### Density of states near the Fermi level and formation energy for a set of crystals of two elements

This table lists the density of states near the Fermi level and formation energy of 6 crystals of two elements, which I calculated with r2SCAN in the unnamed code.

```
crystal,structure,DOS within 0.2 eV of the Fermi level (states/eV per atom),formation energy (eV/atom)
Pd2B,I4/mcm,0.4,-0.087
Th2Zn,I4/mcm,1.0,-0.175
Nb4W3,R-3m,0.9,0.368
Ti2Ta,Cmcm,1.2,0.089
Ta8Au,I4/mmm,0.7,-0.057
BaRh2,cubic Laves,1.1,-0.151
```

I find the highest formation energy for Nb4W3 (0.368 eV/atom) and the lowest formation energy for Th2Zn (-0.175 eV/atom). I could not find a clear link between the density of states near the Fermi level and the formation energy in these data.